Computed elastic constant C11, formation energy and density of states at the Fermi level for crystals that contain tin

Calculations with PBE in the unnamed plane-wave code yield the elastic constant C11, formation energy and density of states at the Fermi level of the 6 crystals that contain tin in the table. Unlike the other columns, the mean atomic mass is fixed by the formula alone.

```
crystal	C11 (GPa)	formation energy (eV/atom)	mean atomic mass (u)	DOS at the Fermi level (states/eV per atom)
BaSnSO2 (P4/mmm)	184	-1.594	64.02	0.142
BaSnSeO2 (P4/mmm)	158	-1.440	73.40	0.215
BaSnTeO2 (P4/mmm)	117	-1.090	83.13	0.353
Ni2PdSn (Heusler)	152	-0.213	85.63	0.617
AlNi6Sn2 (P-62m)	218	-0.178	68.51	0.618
GeSn (zinc blende)	73	0.027	95.67	0.051
```

The mean atomic mass and the elastic constant C11 tend to move in opposite directions across the table. The tendency does not hold for Ni2PdSn and BaSnTeO2: the mean atomic mass of Ni2PdSn is higher (85.63 u against 83.13 u), but its elastic constant C11, 152 GPa, is higher than that of BaSnTeO2, 117 GPa. The elastic constant C11 decreases at each step of the series BaSnSO2 184 GPa, BaSnSeO2 158 GPa, BaSnTeO2 117 GPa, where a single element moves down its group. Of the crystals listed, AlNi6Sn2 has the highest elastic constant C11, at 218 GPa, and GeSn the lowest elastic constant C11, at 73 GPa.